### Net spin moment per atom and density of states near the Fermi level for crystals of three elements

The table lists the net spin moment per atom and density of states near the Fermi level of 8 crystals of three elements, calculated with v2-sregTM in VASP 6.6.1. The geometries used here were relaxed with PBEsol in a separate step.

| crystal | net moment per atom (μB) | DOS within 0.2 eV of the Fermi level (states/eV per atom) |
|---|---|---|
| SrNiO2 (P4/mmm) | 0.138 | 0.51 |
| Mn2SiGe (P2_1) | 0.500 | 0.49 |
| SrCrO2 (P4/mmm) | 0.740 | 0.64 |
| MnAlCo2 (Heusler) | 1.001 | 0.49 |
| MnCoGe (P6_3/mmc) | 1.056 | 0.69 |
| MnPtGe (P6_3/mmc) | 1.171 | 0.53 |
| Fe6PtGe (P4/mmm) | 1.812 | 0.76 |
| Fe6CoGe (P4/mmm) | 1.960 | 0.73 |

The net spin moment per atom is largest for Fe6CoGe and smallest for SrNiO2, with values of 1.960 μB and 0.138 μB. Crystals with a larger net spin moment per atom mostly have a higher density of states near the Fermi level as well. The tendency does not hold for MnAlCo2 and SrNiO2. With a net spin moment per atom of 1.001 μB against 0.138 μB, MnAlCo2 still has a density of states near the Fermi level of 0.49 states/eV per atom, which is lower than the 0.51 states/eV per atom of SrNiO2. The 5 crystals that contain germanium have a mean net spin moment per atom of 1.300 μB, the others one of 0.626 μB.